The calculations used PBE+U as implemented in VASP 6.6.1. They were carried out for 10 crystals of space group P-3c1 that contain oxygen. The table gives the resulting maximum atomic spin moment and lattice parameter c.

| crystal | max. spin moment of an atom (μB) | c (Å) |
|---|---|---|
| Mg2Ta2Ni2O9 | 1.79 | 14.10 |
| MgNi2Ge2O8 | 2.10 | 14.52 |
| Co4Sb2O9 | 2.71 | 14.08 |
| MgCr2Si2O8 | 2.89 | 15.02 |
| Mg2Zr2Cr2O9 | 2.92 | 14.22 |
| Nb2Fe2Ni2O9 | 3.73 | 14.32 |
| CaFe2Si2O8 | 4.26 | 15.18 |
| V2Mn4O9 | 4.56 | 14.04 |
| Mn4Re2O9 | 4.56 | 13.88 |
| Mn2Ni2W2O9 | 4.60 | 14.37 |

The lattice parameter c and the maximum atomic spin moment show no clear relation in this table. Split the table into the 3 crystals that contain manganese and the others. The mean maximum atomic spin moment is 4.57 μB in the first group. It is 2.91 μB in the second.